We calculated the formation energy and density of 7 crystals of four elements with r2SCAN in the unnamed plane-wave code. The table collects the results.

```
crystal	structure	formation energy (eV/atom)	density (g/cm³)
AlNiAgPt	F-43m	-0.32	11.369
SrTa2PbO6	Fm-3m	-2.67	9.457
ZrHfTi2N2	Amm2	-1.40	7.781
TiAlCuAg	P4mm	-0.16	6.804
BaMgCd4Sb4	P2/m	-0.42	6.099
Si8Ge2SnC	P1	0.19	3.551
RbPH2O4	Fdd2	-1.96	2.848
```

AlNiAgPt has the highest density in the table (11.369 g/cm³), and RbPH2O4 has the lowest density (2.848 g/cm³). For these crystals, density and formation energy are not clearly related.